## Table of formation energy, volume per atom and band gap for crystals that contain tungsten

Calculations with HSE06 in VASP gave the formation energy, volume per atom and band gap of 13 crystals that contain tungsten, which the table reports.

| crystal | formation energy (eV/atom) | volume per atom (Å³) | band gap (eV) |
|---|---|---|---|
| CaWS4 (I4_1/a) | −0.913 | 24.601 | 1.7 |
| Ta3WC4 (Pm-3m) | −0.457 | 10.794 | 0.0 |
| Sc3Ga3WO12 (R3) | −2.670 | 10.874 | 4.9 |
| AlWO4 (C2/m) | −2.544 | 9.870 | 2.4 |
| Sc3In3WO12 (R3) | −2.590 | 11.859 | 4.5 |
| W3MoO12 (I4mm) | −2.061 | 13.916 | 1.5 |
| Ag2WO4 (spinel) | −1.267 | 15.007 | 3.3 |
| CdWS4 (I4_1/a) | −0.413 | 28.863 | 1.1 |
| WO3 (P4/nmm) | −2.121 | 13.890 | 1.7 |
| Ag4WMoO8 (F-43m) | −1.242 | 14.884 | 3.5 |
| Al3W (I4/mmm) | −0.108 | 14.905 | 0.0 |
| Sc3Al3WO12 (R3) | −3.108 | 10.434 | 5.0 |
| PtW3 (Pm-3n) | 0.067 | 15.555 | 0.0 |

Across the table, the band gap mostly decreases as the formation energy increases. The tendency does not hold for Ag4WMoO8 compared with WO3. Although the formation energy of Ag4WMoO8 is higher, at −1.242 eV/atom against −2.121 eV/atom, its band gap of 3.5 eV is larger than the 1.7 eV of WO3. The 8 crystals that contain oxygen have a mean formation energy of −2.200 eV/atom, the others a mean of −0.365 eV/atom. Whether each of these crystals can be made is not settled by such calculations, and some of them exist only on paper.